Survey of point defects in crystals that contain silicon: substitution energy, change in volume per atom and distance to the site's neighbours

For 16 point defects in crystals that contain silicon, the substitution energy, change in volume per atom and distance to the site's neighbours were calculated with PBEsol, using the unnamed plane-wave code. The table collects the results.

| crystal | crystal structure | defect | substitution energy (eV) | change in volume (%) | mean distance to neighbours (Å) |
|---|---|---|---|---|---|
| Si3Ge3N8 | Cc | C-doped, cell of 28 atoms | 3.19 | 1.08 | 1.847 |
| SiC | zinc blende | Fe-doped, cell of 54 atoms | 3.43 | 0.03 | 1.883 |
| Si5SnC6 | P3m1 | Sb-doped, cell of 48 atoms | 1.31 | -0.19 | 2.067 |
| BaPtSi3 | I4mm | Co-doped, cell of 25 atoms | 1.38 | -1.65 | 2.305 |
| Si3Ge | Cm | Ga-doped, cell of 24 atoms | 0.45 | 0.49 | 2.396 |
| FeSi | CsCl type | Sn-doped, cell of 32 atoms | 3.07 | 2.95 | 2.469 |
| Mg2Pd3Si | R-3m | Al-doped, cell of 24 atoms | 0.20 | 0.81 | 2.489 |
| ZnAg2SiS4 | Pc | Hg-doped, cell of 32 atoms | 1.31 | 1.77 | 2.519 |
| TiPtSi | Pnma | Al-doped, cell of 24 atoms | 0.81 | 0.77 | 2.608 |
| ZrTiSi4 | Amm2 | Ni-doped, cell of 30 atoms | -0.09 | -0.78 | 2.620 |
| HfTiW2Si4 | Pm | As-doped, cell of 32 atoms | 0.51 | 0.61 | 2.646 |
| W3Si5Ge | Fmm2 | Ga-doped, cell of 27 atoms | 0.55 | 0.62 | 2.654 |
| ZrHfTi2Si8 | Cm | Ta-doped, cell of 24 atoms | 0.85 | 0.54 | 2.687 |
| Zr2HfTiSi4 | Pm | Nb-doped, cell of 32 atoms | 0.24 | 0.07 | 2.702 |
| ThSiS | I4/mmm | As-doped, cell of 30 atoms | -0.80 | 0.15 | 2.941 |
| ZrTiSi2Ge2 | C2 | As-doped, cell of 36 atoms | -0.31 | 0.38 | 2.963 |

In general, the substitution energy is lower where the distance to the site's neighbours is larger, though not in every case. Compare Ta-doped ZrHfTi2Si8 with Al-doped Mg2Pd3Si: a larger distance to the site's neighbours for Ta-doped ZrHfTi2Si8 (2.687 Å against 2.489 Å) comes with a higher substitution energy (0.85 eV against 0.20 eV). Averaged over the 4 crystals that contain zirconium, the substitution energy is 0.17 eV. For the remaining crystals it is 1.28 eV.

The energies below are for neutral defects, measured against the pure elements as the source and sink of atoms.